The table lists 6 crystals of space group P3 that contain tin with their volume per atom and lattice parameter c. All values were calculated with PET-OMat-S in UPET.

```
crystal     volume per atom (Å³)  c (Å)
TaSi5SnC5                  12.37  5.080
ZrSi5SnC5                  12.67  5.201
Si5GeSnC5                  12.83  5.437
Si5SnPbC5                  13.60  5.574
Ge7Sn5                     29.01  7.125
K2SnBiAsS6                 27.81  7.520
```

Crystals with a larger lattice parameter c mostly have a larger volume per atom as well. K2SnBiAsS6 and Ge7Sn5 go against this. K2SnBiAsS6 has a larger lattice parameter c (7.520 Å against 7.125 Å), yet its volume per atom is smaller (27.81 Å³ against 29.01 Å³). The lattice parameter c ranges from 5.080 Å for TaSi5SnC5 to 7.520 Å for K2SnBiAsS6.